Computed formation energy, density and volume per atom for crystals that contain calcium

The table below collects the formation energy, density and volume per atom for 13 crystals that contain calcium, computed with PBEsol in Quantum ESPRESSO. Mean atomic mass is different: there is no calculation behind it, just the chemical formula.

```
crystal	structure	formation energy (eV/atom)	density (g/cm³)	volume per atom (Å³)	mean atomic mass (u)
Sr6CaLa7	Pm	0.1188	4.494	40.594	109.9
Ca2AuN	Cmcm	-0.8485	6.323	19.115	72.8
SrCaPd4P4	Cmmm	-0.9032	6.716	16.744	67.7
SrCaPb2O6	P4/mmm	-1.6066	7.116	14.891	63.8
CaHfN2	I4_1/amd	-1.6651	8.078	12.673	61.6
CaNi2As2	I4/mmm	-0.6869	6.350	16.072	61.5
CaYAsS	P4/mmm	-1.8573	4.237	23.122	59.0
SrCa3	Cu3Au type	0.0135	1.996	43.220	52.0
Ca3SnO	Pm-3m	-1.7085	3.893	21.747	51.0
CaTi2PbO6	R3m	-2.8015	6.119	11.914	43.9
SrCaO2	P4/mmm	-2.8981	4.335	15.295	39.9
Ca2TiNiO6	P4/mmm	-2.4232	4.428	10.601	28.3
Ca2MgSO6	Fm-3m	-2.3077	3.919	9.852	23.3
```

Of all the crystals here, Sr6CaLa7 gives the highest formation energy, 0.1188 eV/atom, and SrCaO2 the lowest formation energy, −2.8981 eV/atom. On the whole, mean atomic mass and formation energy go up together, in the sense that crystals whose mean atomic mass is higher mostly have a higher formation energy. Take SrCaPb2O6 and SrCa3, though. The mean atomic mass of SrCaPb2O6 is higher, 63.8 u to 52.0 u, but its formation energy, at −1.6066 eV/atom, is lower than the 0.0135 eV/atom of SrCa3. On average, the 6 crystals that contain oxygen come to a formation energy of −2.2909 eV/atom, while the remaining crystals average −0.8327 eV/atom.